The table lists density, lattice parameter a and lattice parameter b for 7 crystals of space group Pnnm. All values were calculated with vdW-DF-C09 in SIESTA.

\begin{tabular}{lrrr}
\hline
crystal & density (g/cm³) & a (Å) & b (Å) \\
\hline
CrSb2 & 7.468 & 6.057 & 6.818 \\
RuSb2 & 8.811 & 6.020 & 6.728 \\
FeSb2 & 8.374 & 5.817 & 6.479 \\
CaCl2 & 2.300 & 6.034 & 6.451 \\
CoSb2 & 8.371 & 5.605 & 6.375 \\
NiSb2 & 7.953 & 5.196 & 6.320 \\
MgCl2 & 2.466 & 5.682 & 6.080 \\
\hline
\end{tabular}

Most pairs of crystals follow one pattern. The one with the larger lattice parameter b also has the larger lattice parameter a. An exception is RuSb2. It has a larger lattice parameter b than CaCl2 (6.728 Å and 6.451 Å), yet a smaller lattice parameter a (6.020 Å and 6.034 Å). The lattice parameter a is largest for CrSb2 (6.057 Å) and smallest for NiSb2 (5.196 Å).